## Table of density of states at the Fermi level, volume per atom and density, elemental crystals

Listed: density of states at the Fermi level, volume per atom and density of 8 elemental crystals. All values were calculated with MS2 in GPAW.

```
crystal  structure  DOS at the Fermi level (states/eV per atom)  volume per atom (Å³)  density (g/cm³)
Pt             fcc                                         1.92                 14.93            21.69
Pt             bcc                                         0.90                 15.09            21.46
Mo             bcc                                         0.57                 15.49            10.29
Mo             fcc                                         1.18                 15.69            10.16
Mo             hcp                                         1.20                 15.78            10.10
Ti          P6/mmm                                         0.61                 16.96             4.69
Ti             hcp                                         0.82                 17.21             4.62
Ti             fcc                                         1.54                 17.24             4.61
```

No crystal is out of place: the volume per atom decreases strictly as the density increases. Ti (fcc) has the largest volume per atom (17.24 Å³) and Pt (fcc) the smallest volume per atom (14.93 Å³). Mean volume per atom: 17.14 Å³ for the 3 crystals that contain titanium, 15.40 Å³ for all others.